The distance to the site's neighbours and change in volume per atom of point defects in crystals that contain indium

Calculations with UPET at the PET-OMat-S level furnish the distance to the site's neighbours and change in volume per atom of the 14 point defects in crystals that contain indium collected in the following table.

| crystal | crystal structure | defect | mean distance to neighbours (Å) | change in volume (%) |
|---|---|---|---|---|
| Al2GaInN4 | Pm | 25% Ge | 1.952 | 2.752 |
| AlGaIn2P4 | P-4m2 | Hg-doped, cell of 32 atoms | 2.556 | 1.450 |
| AlGaIn3Sb5 | Cm | Pb-doped, cell of 30 atoms | 2.983 | 1.238 |
| In2CS | R3m | 12.5% Hg | 2.307 | 0.800 |
| Ga4In2Sb5As | Pm | Sn-doped, cell of 24 atoms | 2.841 | 0.648 |
| Ga3InP4 | R3m | Cd-doped, +3% biaxial strain in the (0001) plane, cell of 32 atoms | 2.542 | 0.606 |
| GaInAsP | R3m | S-doped, cell of 28 atoms | 2.603 | 0.534 |
| Al3Ga2InN6 | Cm | 11.1% Ge | 1.918 | 0.395 |
| AlIn2N3 | P-3m1 | 6.25% Sn | 2.254 | 0.219 |
| YSc4InN6 | Cm | Hf-doped, cell of 24 atoms | 2.243 | 0.110 |
| GaIn3P4 | Amm2 | 8.33% Sn | 2.543 | 0.108 |
| Zr2InC | P6_3/mmc | Cd-doped, cell of 32 atoms | 3.284 | -0.044 |
| Al2InAs3 | P3m1 | Zn-doped, cell of 24 atoms | 2.501 | -0.212 |
| MgIn2 | I4/mmm | Ag-doped, cell of 27 atoms | 3.201 | -0.740 |

The distance to the site's neighbours ranges from 1.918 Å for Al3Ga2InN6 with 11.1% Ge to 3.284 Å for Cd-doped Zr2InC. As far as these crystals are concerned, the distance to the site's neighbours and the change in volume per atom seem to vary independently. If one separates the 4 crystals that contain nitrogen from the others, the mean distance to the site's neighbours is 2.092 Å in the first group and 2.736 Å in the second. Al2GaInN4 with 25% Ge and Al3Ga2InN6 with 11.1% Ge have almost the same distance to the site's neighbours (1.952 Å and 1.918 Å), but clearly different changes in volume per atom: 2.752 % and 0.395 %.